The table below lists the maximum zone-centre phonon frequency without LO shift and mean nearest-neighbour distance of 16 crystals that contain lithium. All values were calculated with PBE in VASP 6.6.1.

| crystal | structure | max. phonon at Γ, no LO shift (cm⁻¹) | mean nearest-neighbour distance (Å) |
|---|---|---|---|
| NaLiS | P6_3/mmc | 430.07 | 2.5869 |
| Na3Li2Cl5 | C2/m | 268.41 | 2.6791 |
| LiNbO3 | R3m | 693.80 | 1.8986 |
| LiCdAg2 | Heusler | 282.15 | 2.8641 |
| LiCuI2 | P4/mmm | 183.04 | 2.9177 |
| Li2NbVO6 | Amm2 | 928.41 | 1.8323 |
| Li2ClF | P4/mmm | 476.38 | 2.3199 |
| Li2CuTeS3I | Cm | 363.27 | 2.4199 |
| NaLiSi2 | Imm2 | 562.09 | 2.5337 |
| LiInO2 | I4_1/amd | 532.22 | 2.1942 |
| CaLiAlP2 | Pmmm | 427.21 | 2.5604 |
| Na2LiF3 | P-3m1 | 475.11 | 2.2269 |
| LiAu2 | CdI2 type | 398.99 | 2.6990 |
| BaLi2 | P6/mmm | 281.17 | 3.3171 |
| LiPSe2 | C2/m | 384.37 | 2.4079 |
| LiAlS2 | R3m | 552.69 | 2.2425 |

The highest maximum zone-centre phonon frequency without LO shift in the table belongs to Li2NbVO6, at 928.41 cm⁻¹. At the other end, LiCuI2 has the lowest maximum zone-centre phonon frequency without LO shift, at 183.04 cm⁻¹. As a rough rule in this set, the larger the mean nearest-neighbour distance, the lower the maximum zone-centre phonon frequency without LO shift, with some pairs breaking the pattern. NaLiSi2 runs against this trend. Its mean nearest-neighbour distance is larger than that of Na2LiF3 (2.5337 Å against 2.2269 Å), yet its maximum zone-centre phonon frequency without LO shift is higher (562.09 cm⁻¹ against 475.11 cm⁻¹).